The table below lists the Poisson's ratio, Debye temperature and minimum optical phonon frequency of 18 crystals of space group C2, as calculated with PET-OMat-S in UPET. The mean atomic mass is taken from the chemical formula and does not depend on the calculations.

| crystal | Poisson's ratio | elastic Debye temperature (K) | min. optical phonon at Γ (cm⁻¹) | mean atomic mass (u) |
|---|---|---|---|---|
| Cd4Sb6ICl | 0.2695 | 147.67 | 24.4 | 111.9 |
| In4NiAuSn4 | 0.3488 | 167.36 | 39.5 | 119.0 |
| Mg3Zn3Ga4N8 | 0.2992 | 421.41 | 44.1 | 36.7 |
| Mg3Zn3In4N8 | 0.3128 | 309.24 | 57.7 | 46.7 |
| HfAg2WO6 | 0.3775 | 201.77 | 65.7 | 67.4 |
| Si5Ge7 | 0.1912 | 395.75 | 74.2 | 54.1 |
| HfTi3Si4Ge4 | 0.2125 | 483.08 | 80.1 | 60.4 |
| Ta3Si2Ge4 | 0.2357 | 413.66 | 89.5 | 98.8 |
| Na2HfWO6 | 0.3113 | 303.65 | 92.2 | 50.4 |
| Ta3Si4Ge2 | 0.2222 | 460.93 | 99.1 | 88.9 |
| HfWSi2Ge2 | 0.2414 | 411.31 | 100.6 | 94.0 |
| Ta3Si5Ge | 0.2138 | 487.02 | 102.0 | 84.0 |
| Co4SiGe7 | 0.3013 | 387.06 | 110.2 | 64.4 |
| YSc2In3N6 | 0.2572 | 537.57 | 112.7 | 50.6 |
| TiTaSi2Ge2 | 0.2209 | 475.00 | 115.7 | 71.7 |
| TaNb3P4 | 0.2559 | 501.26 | 132.4 | 72.9 |
| TiNbSi3Ge | 0.2082 | 586.54 | 149.7 | 49.6 |
| Sc3Al2InN6 | 0.2386 | 755.40 | 153.1 | 32.3 |

In general, a higher Debye temperature goes along with a higher minimum optical phonon frequency in these crystals, with some exceptions. The tendency does not hold for Mg3Zn3Ga4N8 and Na2HfWO6. Here the crystal with the higher Debye temperature is Mg3Zn3Ga4N8 (421.41 K against 303.65 K), but the minimum optical phonon frequency of Mg3Zn3Ga4N8 (44.1 cm⁻¹) is lower than that of Na2HfWO6 (92.2 cm⁻¹). Of the crystals in the table, Sc3Al2InN6 has the highest Debye temperature, at 755.40 K, and Cd4Sb6ICl the lowest Debye temperature, at 147.67 K.